# Calculated band gap, formation energy, mean nearest-neighbour distance and density for crystals of space group Imma that contain gallium

We calculated the band gap, formation energy, mean nearest-neighbour distance and density of 17 crystals of space group Imma that contain gallium with PBEsol, using VASP 6.6.1. The table shows the results.

| crystal | band gap (eV) | formation energy (eV/atom) | mean nearest-neighbour distance (Å) | density (g/cm³) |
|---|---|---|---|---|
| AlGaH6 | 1.0 | 0.101 | 1.73 | 1.8 |
| MgScGaO4 | 3.3 | -2.780 | 2.01 | 4.3 |
| MgAlGaO4 | 3.9 | -2.665 | 1.94 | 4.4 |
| ScAlGa | 0.0 | -0.551 | 2.77 | 4.6 |
| ScZnGaO4 | 2.6 | -2.411 | 2.01 | 5.2 |
| AlGaO3 | 2.0 | -2.438 | 1.85 | 5.3 |
| MgGa2O4 | 2.6 | -2.256 | 1.91 | 5.3 |
| ZnAlGaO4 | 3.1 | -2.305 | 1.94 | 5.4 |
| MgGaInO4 | 2.2 | -2.081 | 2.02 | 5.6 |
| ScGaN2 | 0.0 | -1.076 | 2.15 | 5.7 |
| ScAlGaInN4 | 1.9 | -0.797 | 2.13 | 6.3 |
| InGaZnO4 | 1.6 | -1.712 | 2.02 | 6.4 |
| GaInAs2 | 0.0 | -0.029 | 2.70 | 6.7 |
| ScGa2InN4 | 0.8 | -0.526 | 2.16 | 6.9 |
| LaGa2 | 0.0 | -0.667 | 2.80 | 7.0 |
| LaGaO3 | 3.5 | -2.812 | 2.06 | 7.3 |
| GaBiO3 | 1.2 | -1.578 | 2.07 | 9.3 |

Taking the 10 crystals that contain oxygen separately, their mean band gap is 2.6 eV, compared with 0.5 eV for the remaining crystals. As a tendency, the band gap decreases as the formation energy increases, so crystals with a higher formation energy mostly show a smaller band gap.

AlGaH6 goes against this tendency: its formation energy is higher than that of ScGaN2 (0.101 eV/atom against -1.076 eV/atom), yet its band gap is larger (1.0 eV against 0.0 eV). Likewise, MgGa2O4 has a higher formation energy than AlGaO3 (-2.256 eV/atom and -2.438 eV/atom), while its band gap is larger, with 2.6 eV compared with 2.0 eV.